This table collects calculated ionisation energy, electron affinity and band gap for 8 films that contain nitrogen. All values come from optB88-vdW calculations carried out in SIESTA 5.4.2. The crystal structures had previously been relaxed with PBE.

| crystal | crystal structure | film | ionisation energy (eV) | electron affinity (eV) | band gap (eV) |
|---|---|---|---|---|---|
| Ca3BN3(110) | P4/mmm | 7.6 Å | 2.78 | 1.8 | 0.99 |
| GaN(10-10) | wurtzite | 11.2 Å | 5.82 | 4.4 | 1.45 |
| MgHfN2(110) | I-42d | 6.9 Å | 3.77 | 2.6 | 1.19 |
| Si2CN4(100) | Aea2 | 11.1 Å | 6.73 | 3.1 | 3.68 |
| ScN(001) | rock salt | 4.5 Å | 3.33 | 2.8 | 0.55 |
| InN(10-10) | wurtzite | 6.2 Å | 5.36 | 4.6 | 0.75 |
| ZnSiN2(11-20) | R3m | 9.2 Å | 5.61 | 4.4 | 1.24 |
| MgSiN2(010) | Pna2_1 | 13.0 Å | 5.58 | 2.5 | 3.06 |

On the whole, the band gap is larger where the ionisation energy is higher. The tendency does not hold for GaN(10-10) and MgSiN2(010). With an ionisation energy of 5.82 eV, GaN(10-10) exceeds MgSiN2(010) (5.58 eV), while its band gap of 1.45 eV is smaller than the 3.06 eV of MgSiN2(010). Splitting the table gives a mean band gap of 2.66 eV for the 3 crystals that contain silicon and of 0.99 eV for all others.